The table below lists 15 crystals that contain beryllium with their elastic constant C11, shear modulus and maximum zone-centre phonon frequency without LO shift, all calculated with PET-OMAD-S in UPET.

```
crystal,C11 (GPa),shear modulus (GPa),"max. phonon at Γ, no LO shift (cm⁻¹)"
ZrBe12 (I4/mmm),323.10,116.7,802.6
TaBeSi (P6_3/mmc),349.04,122.5,735.4
ZrBeSi (P6_3/mmc),289.91,117.4,675.0
LiBeP (P4/nmm),158.56,45.6,615.1
Zn3Be2TeS4 (R3m),125.33,37.2,612.5
BeS (wurtzite),183.13,63.6,611.6
Mg3BeSeS3 (R3m),82.37,17.5,587.5
K2Be2AsP (P-6m2),127.66,35.0,577.9
Ta2Be (I4/mcm),282.21,98.9,566.1
Be5CdSe6 (P3m1),117.17,38.7,560.5
LiBeAs (P4/nmm),142.17,35.6,557.7
NaBe2Ge2 (P4/nmm),116.86,38.9,545.7
Zn3Be3Se5S (P3m1),120.81,37.6,541.0
Zn2BeSe3 (I-4m2),118.73,33.4,504.8
LiBeSb (P4/nmm),108.66,21.7,488.5
```

There is a general tendency for the shear modulus to be higher in crystals whose elastic constant C11 is higher. An exception appears with K2Be2AsP and NaBe2Ge2. The shear modulus of K2Be2AsP is lower (35.0 GPa, against 38.9 GPa for NaBe2Ge2), even though K2Be2AsP has the higher elastic constant C11 (127.66 GPa, against 116.86 GPa).

For the 4 crystals that contain selenium, the mean shear modulus comes to 31.8 GPa. The remaining crystals average 66.6 GPa. Consider LiBeP 45.6 GPa, LiBeAs 35.6 GPa, LiBeSb 21.7 GPa. Here a single element is replaced by the one below it in the same group, and each time the shear modulus decreases. Among these crystals, TaBeSi has the highest shear modulus, at 122.5 GPa, and Mg3BeSeS3 the lowest shear modulus, at 17.5 GPa.